For 8 crystals that contain selenium, the effective hole masses were calculated with LDA in VASP 6.6.1 and collected in the table below. The structures used here had first been relaxed with PBE+D3(BJ). No calculation was needed for the mean atomic mass, which followed from the formula.

| crystal | mean atomic mass (u) | hole mass (mₑ) |
|---|---|---|
| Al2Ga9InSe12 (P31m) | 72.66 | 0.214 |
| HgPbTeSe (P6_3mc) | 153.59 | 0.499 |
| Ga2SeS (P-6m2) | 62.62 | 0.254 |
| As2Se3 (P2_1/c) | 77.35 | 0.446 |
| GaInSeS (P3m1) | 73.89 | 0.194 |
| ScInSe3 (P3m1) | 79.34 | 0.365 |
| ZrHf2Se3S3 (Cm) | 86.81 | 0.335 |
| Al3GaTeSe3 (Cm) | 64.40 | 0.321 |

- The largest effective hole mass in the table belonged to HgPbTeSe (0.499 mₑ), the smallest to GaInSeS (0.194 mₑ).
- A higher mean atomic mass tended to go with a larger effective hole mass in this table.
- An example that did not follow was GaInSeS against Ga2SeS. The mean atomic mass was 73.89 u for GaInSeS and 62.62 u for Ga2SeS, yet the effective hole mass of GaInSeS (0.194 mₑ) was smaller than that of Ga2SeS (0.254 mₑ).
- The 4 crystals that contain gallium averaged 0.246 mₑ in effective hole mass, while all other crystals averaged 0.411 mₑ.